Each row is one of 11 crystals that contain lithium, with its birefringence and elastic constant C33 as calculated with PBEsol in VASP 6.6.1.

```
crystal	birefringence, extraordinary less ordinary index	C33 (GPa)
Li2MoGeO6 (R-3)	-0.005	292
Rb2Li2Br2O (I4/mmm)	0.071	29
LiInO2 (R-3m)	-0.179	144
LiMgAlF6 (P312)	-0.011	147
Li6SeS2 (I4/mmm)	0.000	80
LiCl (wurtzite)	0.009	35
Li2TaNbO6 (R-3)	0.110	285
NaLiBr2 (P4/mmm)	0.000	50
LiAl3As2Se2 (P-4m2)	-0.182	68
LiTaO3 (P4/mbm)	0.002	525
LiYO2 (P6_3/mmc)	-0.236	226
```

If we look down the elastic constant C33 column, LiTaO3 has the highest elastic constant C33, 525 GPa, while Rb2Li2Br2O has the lowest elastic constant C33, 29 GPa. There is no obvious connection in this table between the elastic constant C33 of a crystal and its birefringence. On average, the 6 crystals that contain oxygen come to an elastic constant C33 of 250 GPa, while the remaining crystals average 76 GPa.